Single layers: minimum direct gap, effective hole mass, effective electron mass and electron affinity

For 7 single layers we calculated the minimum direct gap, effective hole mass, effective electron mass and electron affinity with PBEsol in GPAW. The values are set out in the following table. The crystal structures were relaxed beforehand with PBE.

| crystal | minimum direct gap (eV) | hole mass (mₑ) | electron mass (mₑ) | electron affinity (eV) |
|---|---|---|---|---|
| HfO2 | 4.9 | 1.6 | 1.5 | 3.4 |
| MoSe2 | 1.4 | 0.6 | 0.5 | 4.0 |
| HfSe2 | 1.3 | 0.2 | 0.3 | 5.1 |
| ZrHfTiS6 | 1.1 | 0.2 | 0.5 | 5.5 |
| Hf2TiSeS5 | 0.4 | 0.2 | 0.5 | 5.6 |
| Hf2SnSeS5 | 1.2 | 0.3 | 0.5 | 5.6 |
| ZrTiSnS6 | 0.9 | 0.3 | 0.5 | 6.0 |

Crystals whose minimum direct gap is larger mostly show a smaller electron affinity. This does not hold for every pair. Hf2SnSeS5 has the larger minimum direct gap (1.2 eV against 1.1 eV for ZrHfTiS6), yet its electron affinity is larger: 5.6 eV against 5.5 eV.